For 13 crystals that contain lead, the formation energy, mean nearest-neighbour distance and elastic constant C12 were calculated with PBEsol using the unnamed code, and the results are given in the table.

```
crystal,structure,formation energy (eV/atom),mean nearest-neighbour distance (Å),C12 (GPa)
SrHf2PbO6,P4/mmm,-2.9577,2.221,83.5
La2TiPbO6,R-3,-2.8506,2.099,108.6
CaTi2PbO6,P4mm,-2.7889,1.986,101.5
Sr2ZrPbO6,Fm-3m,-2.5089,2.238,78.0
Pb5Br8Cl2,P4/n,-1.0754,3.027,30.5
CaPb3Se2S2,P4/mmm,-0.9270,2.975,16.0
SnPb4Se5,I4/mmm,-0.5199,3.014,57.1
Sn3PbS4,Pm-3m,-0.4785,2.891,17.3
Nb2PbC,P6_3/mmc,-0.3696,2.402,100.1
Th3Pb2,P4/mbm,-0.3136,3.186,58.9
BePbN2,I-42d,0.0507,1.890,114.7
LiPbN,P4_2/mmc,0.1872,2.126,31.3
GePbC2,P3m1,1.0617,2.066,72.5
```

- The elastic constant C12 is highest for BePbN2 (114.7 GPa) and lowest for CaPb3Se2S2 (16.0 GPa).
- Across the table, a larger mean nearest-neighbour distance mostly coincides with a lower elastic constant C12.
- The tendency does not hold for Th3Pb2 and Sn3PbS4. With a mean nearest-neighbour distance of 3.186 Å, Th3Pb2 exceeds Sn3PbS4 (2.891 Å), but its elastic constant C12, 58.9 GPa, is higher than that of Sn3PbS4, 17.3 GPa.
- The tendency is also broken by Nb2PbC and LiPbN. The mean nearest-neighbour distance of Nb2PbC (2.402 Å) is larger than that of LiPbN (2.126 Å), but the elastic constant C12 of Nb2PbC (100.1 GPa) is higher than the 31.3 GPa reported for LiPbN.
- A mean elastic constant C12 of 92.9 GPa is obtained for the 4 crystals that contain oxygen, and one of 55.4 GPa for the rest.
- Despite almost equal mean nearest-neighbour distances, 2.099 Å for La2TiPbO6 and 2.126 Å for LiPbN, the two differ markedly in elastic constant C12: 108.6 GPa against 31.3 GPa.